### Results for crystals of space group P3m1: density, lattice parameter a, minimum optical phonon frequency and maximum zone-centre phonon frequency without LO shift

I ran rev-vdW-DF2 calculations in VASP 6.6.1 for 8 crystals of space group P3m1, and the table gives the resulting density, lattice parameter a, minimum optical phonon frequency and maximum zone-centre phonon frequency without LO shift.

```
crystal      density (g/cm³)  a (Å)  min. optical phonon at Γ (cm⁻¹)  max. phonon at Γ, no LO shift (cm⁻¹)
ZrSeS                    4.7   3.71                              115                                 304.6
Cd2PI                    5.0   4.39                               32                                 290.1
SnSO                     5.2   3.46                              227                                 379.5
TiSO                     3.5   3.17                              218                                 476.6
PbIBr                    5.9   4.49                               62                                 116.9
AlBCO                    2.8   2.84                              136                                 990.2
Hf2Se3S                  7.2   3.70                               22                                 298.3
GaIn3Te2Se2              5.4   4.14                               16                                 233.5
```

- At the upper end of the lattice parameter a values is PbIBr with 4.49 Å. At the lower end is AlBCO with 2.84 Å.
- Crystals with a larger lattice parameter a tend to have a lower maximum zone-centre phonon frequency without LO shift, although the trend is not strict.
- An exception is ZrSeS: its lattice parameter a (3.71 Å) is larger than that of Hf2Se3S (3.70 Å), yet its maximum zone-centre phonon frequency without LO shift (304.6 cm⁻¹) is higher than that of Hf2Se3S (298.3 cm⁻¹).
- A mean lattice parameter a of 3.16 Å is found for the 3 crystals that contain oxygen, compared with 4.09 Å for the remainder.